**The minimum direct gaps of crystals that contain hafnium**

For 18 crystals that contain hafnium, the minimum direct gaps given below were calculated with PBE using CP2K 2026.2. The crystal structures were relaxed beforehand with r2SCAN. Mean atomic masses in the table follow from the formulas and are not outputs of the calculations.

| crystal | structure | mean atomic mass (u) | minimum direct gap (eV) |
|---|---|---|---|
| HfSi3O8 | Fmm2 | 33 | 5.23 |
| HfO2 | C2/m | 70 | 5.18 |
| NaLaHf2O6 | Amm2 | 61 | 4.03 |
| LuHf2TaO8 | I-4 | 70 | 4.02 |
| NaLaHf2O6 | P4/mmm | 61 | 3.86 |
| ZrHf2O6 | I4/mmm | 60 | 3.80 |
| ZrHfO4 | Pmn2_1 | 56 | 3.74 |
| BaHf2PbO6 | P4/mmm | 80 | 3.74 |
| Ba4Hf5PbO15 | P4/mmm | 76 | 3.68 |
| HfTiO4 | I4_1/amd | 48 | 3.59 |
| Zr2HfTiO8 | Cm | 45 | 3.06 |
| HfAl2PbO6 | P4/mmm | 54 | 3.03 |
| KHf2BiO6 | P4/mmm | 70 | 2.93 |
| HfTi3O8 | P2 | 38 | 2.71 |
| Hf3Si3N8 | P31c | 52 | 2.54 |
| Ba2HfTiO6 | Fm-3m | 60 | 2.37 |
| HfTiO4 | Pmmm | 48 | 1.87 |
| Hf3SnO8 | Pm-3m | 65 | 0.55 |

In these crystals, the minimum direct gap and the mean atomic mass do not appear to be related in any clear way. Although their minimum direct gap is almost equal (3.74 eV for ZrHfO4, 3.68 eV for Ba4Hf5PbO15), the two crystals differ markedly in mean atomic mass, with 56 u and 76 u. HfSi3O8 shows the largest minimum direct gap in the table (5.23 eV), while Hf3SnO8 shows the smallest minimum direct gap (0.55 eV).